For 9 crystals that contain strontium, we calculated the density of states near the Fermi level, maximum atomic spin moment and degree of spin polarisation near the Fermi level using PBEsol as implemented in CP2K 2026.2, and the results are collected here. Before the calculations, the structures were relaxed using PBE. The mean atomic mass is set by the formula, not by the calculations.

| crystal | structure | mean atomic mass (u) | DOS within 0.2 eV of the Fermi level (states/eV per atom) | max. spin moment of an atom (μB) | degree of spin polarisation (%) |
|---|---|---|---|---|---|
| Sr2RuPbO6 | I4/m | 58.0 | 0.2 | 1.852 | 19.2 |
| Sr2FeOsO6 | P4/mmm | 51.7 | 0.4 | 4.073 | 25.2 |
| Sr2TiRuO6 | I4/m | 42.0 | 0.3 | 1.440 | 63.9 |
| Sr2MgReO6 | Fm-3m | 48.2 | 0.4 | 0.707 | 69.0 |
| SrFeO2 | P4/mmm | 43.9 | 0.5 | 2.992 | 71.0 |
| BaSrMgReO6 | F-43m | 53.1 | 0.4 | 0.722 | 74.6 |
| BaSrHfRuO6 | F-43m | 60.1 | 0.3 | 1.511 | 94.1 |
| Sr2HfRuO6 | I4/m | 55.1 | 0.3 | 1.533 | 97.1 |
| Sr2ZrRuO6 | I4/m | 46.4 | 0.3 | 1.550 | 97.2 |

Sr2FeOsO6 shows the largest maximum atomic spin moment in the table, at 4.073 μB, while Sr2MgReO6 shows the smallest, at 0.707 μB. No clear trend links the maximum atomic spin moment to the degree of spin polarisation near the Fermi level within this table.